Calculated refractive index and longitudinal speed of sound of crystals of three elements

Listed below are the calculated refractive index and longitudinal speed of sound of 19 crystals of three elements. All values come from PBEsol calculations carried out in VASP.

```
crystal         structure  long-wavelength refractive index  longitudinal speed of sound (km/s)
CsCdCl3  cubic perovskite                              1.89                                 3.7
LiGaSe2             I-42d                              2.45                                 3.8
Ba3SeS2             P-6m2                              2.28                                 3.9
Mg3Te2S              P3m1                              2.29                                 4.1
Sr3PbS4             Pm-3m                              2.78                                 4.6
Li4IN                R-3m                              2.25                                 4.7
YBiO3                P3m1                              2.47                                 4.8
HfSnO3                R3m                              2.42                                 5.1
KYF4                 R-3m                              1.50                                 5.1
Hf2SN2           P6_3/mmc                              2.98                                 5.4
Al5As4P             I-4m2                              3.05                                 6.1
Li2ClF             P4/mmm                              1.62                                 6.1
NbAsO5             P4/nmm                              2.12                                 6.2
AlGa3P4              P3m1                              3.15                                 6.4
HfSiO4              F-43m                              1.50                                 6.6
ScGaO3               C2/m                              2.04                                 7.2
MgSnN2               R-3m                              2.58                                 7.3
AsP2N5                 Cm                              2.38                                 7.4
ScAl5N6                R3                              2.24                                 9.7
```

No clear connection between the refractive index and the longitudinal speed of sound can be seen among these crystals.